The table holds calculated band gap, minimum optical phonon frequency and effective hole mass for 12 crystals of two elements. All runs used PBEsol in VASP 6.6.1.

| crystal | band gap (eV) | min. optical phonon at Γ (cm⁻¹) | hole mass (mₑ) |
|---|---|---|---|
| BeS2 (Cccm) | 1.1 | 120 | 0.24 |
| MgTe (NiAs type) | 0.8 | 94 | 0.28 |
| ZnO (P4_2/mnm) | 0.7 | 38 | 0.37 |
| SiC7 (P-43m) | 2.5 | 522 | 0.41 |
| Al2Te3 (R3) | 0.7 | 34 | 0.42 |
| TlCl (Cmcm) | 2.1 | 22 | 0.45 |
| BeS (wurtzite) | 3.4 | 157 | 0.57 |
| SiS2 (P4_12_12) | 2.1 | 58 | 0.66 |
| Li2S (antifluorite) | 3.2 | 338 | 0.70 |
| SiO2 (P4_2/mnm) | 5.3 | 217 | 1.22 |
| HfO2 (rutile) | 3.9 | 96 | 1.94 |
| MgF2 (fluorite) | 6.3 | 258 | 1.96 |

The effective hole mass is largest for MgF2 and smallest for BeS2, at 1.96 mₑ and 0.24 mₑ respectively. Crystals with a larger effective hole mass mostly have a larger band gap as well, though not in every case. Compare Al2Te3 with BeS2: Al2Te3 has the larger effective hole mass (0.42 mₑ versus 0.24 mₑ), but a band gap (0.7 eV) that is smaller than that of BeS2 (1.1 eV). HfO2 and MgF2 share almost the same effective hole mass, at 1.94 mₑ and 1.96 mₑ, but their band gap differs, 3.9 eV for HfO2 and 6.3 eV for MgF2. The 3 crystals that contain oxygen have a mean effective hole mass of 1.18 mₑ. The others average 0.63 mₑ.